### Crystals of three elements, calculated volume per atom and density

For 12 crystals of three elements we calculated the volume per atom and density with PBE in CP2K. The values are set out in the following table. The mean atomic mass is not a calculated result: it follows directly from the chemical formula.

```
crystal,structure,volume per atom (Å³),mean atomic mass (u),density (g/cm³)
LiMg2Ga,Heusler,18.974,31,2.741
ZrSiO4,Pmc2_1,17.671,31,2.871
AgNO3,R3m,13.580,34,4.154
CuScO2,P6_3/mmc,13.107,35,4.450
Sr4Te3O,Pm-3m,34.391,94,4.522
CoNi4Si10,Immm,13.257,38,4.798
Zn2CdO3,P3m1,13.896,49,5.799
YGa5Co,P4/mmm,17.537,71,6.715
HfZnSb,half-Heusler,24.850,122,8.144
AuSn2Sb2,Aea2,27.337,136,8.236
LiTa2Mo,Heusler,16.417,116,11.753
Ta5NbSb2,P-4m2,18.632,155,13.827
```

Of the crystals listed, Ta5NbSb2 has the highest density (13.827 g/cm³) and LiMg2Ga the lowest (2.741 g/cm³). Crystals whose density is higher mostly show a higher mean atomic mass as well.

Compare Zn2CdO3 with Sr4Te3O: density 5.799 g/cm³ against 4.522 g/cm³, mean atomic mass 49 u against 94 u. Here the higher density comes with a lower mean atomic mass, contrary to the tendency. Although the atoms of Sr4Te3O are heavier than those of Zn2CdO3, Sr4Te3O is less dense. The reason is its larger volume per atom, 34.391 Å³ compared with 13.896 Å³. Although the density of CuScO2 (4.450 g/cm³) is close to that of Sr4Te3O (4.522 g/cm³), their mean atomic masses differ markedly: 35 u against 94 u. Splitting the table, the 3 crystals that contain antimony give a mean density of 10.069 g/cm³ and the others 5.311 g/cm³.